For this exercise we computed the formation energy, maximum zone-centre phonon frequency without LO shift and volume per atom of 11 crystals that contain calcium with r2SCAN, using VASP 6.6.1, and collected the results in the following table.

| crystal | formation energy (eV/atom) | max. phonon at Γ, no LO shift (cm⁻¹) | volume per atom (Å³) |
|---|---|---|---|
| Sr2CaO3 (P-3m1) | -3.0666 | 477.9 | 16.113 |
| CaMgO2 (Pmmn) | -3.0403 | 551.0 | 11.609 |
| CaMoO4 (I4_1/a) | -2.7948 | 898.5 | 13.015 |
| CaTeO4 (Cmcm) | -1.8413 | 851.7 | 15.294 |
| CaCuP (P6_3/mmc) | -0.9912 | 299.1 | 18.377 |
| CaPbPBr (Pmm2) | -0.9564 | 300.6 | 38.782 |
| CaPd2P2 (I4/mmm) | -0.9223 | 451.6 | 16.686 |
| CaPd2 (cubic Laves) | -0.7203 | 250.0 | 18.875 |
| CaH2 (Pnma) | -0.6688 | 1170.3 | 11.839 |
| CaIn2 (cubic Laves) | -0.4672 | 189.9 | 26.984 |
| CaCd (CsCl type) | -0.3802 | 146.5 | 27.994 |

- Of all the crystals here, CaH2 has the highest maximum zone-centre phonon frequency without LO shift (1170.3 cm⁻¹), while CaCd has the lowest (146.5 cm⁻¹).
- Crystals with a higher maximum zone-centre phonon frequency without LO shift tend to have a smaller volume per atom.
- You can see an exception in CaMoO4 and CaMgO2: CaMoO4 has the higher maximum zone-centre phonon frequency without LO shift of the two, 898.5 cm⁻¹ compared with 551.0 cm⁻¹, and still its volume per atom (13.015 Å³) is larger than that of CaMgO2 (11.609 Å³).
- CaCuP and CaPbPBr have nearly equal maximum zone-centre phonon frequencies without LO shift, 299.1 cm⁻¹ and 300.6 cm⁻¹, yet quite different volumes per atom, 18.377 Å³ and 38.782 Å³.